Here are 9 crystals of space group Pmmm with their shear modulus and Poisson's ratio. The values come from EAM calculations run in LAMMPS 22 Jul 2025. The mean atomic mass doesn't come out of the calculations at all. It is fixed by the formula.

| crystal | shear modulus (GPa) | mean atomic mass (u) | Poisson's ratio |
|---|---|---|---|
| Ag3Pt | 42 | 129.67 | 0.358 |
| Co2Ni4PdPt | 61 | 81.77 | 0.353 |
| Fe3Co3Ni2 | 51 | 57.72 | 0.347 |
| CuPd3 | 49 | 95.70 | 0.375 |
| CoNiPt2 | 61 | 126.95 | 0.375 |
| TiTaMo2 | 85 | 105.18 | 0.315 |
| Fe3Ni7PdPt | 53 | 73.32 | 0.351 |
| FeNi2 | 133 | 57.74 | 0.289 |
| FeCoNi2 | 64 | 58.04 | 0.324 |

Split the table by whether the crystals contain platinum: the 4 that do average 0.359 in Poisson's ratio, the others 0.330. Going up in Poisson's ratio, the shear modulus mostly goes down: a higher Poisson's ratio tends to come with a lower shear modulus. CoNiPt2 and Fe3Co3Ni2 go against it. The Poisson's ratio of CoNiPt2 is higher than that of Fe3Co3Ni2 (0.375 and 0.347), but the shear modulus of CoNiPt2 is higher: 61 GPa compared with 51 GPa.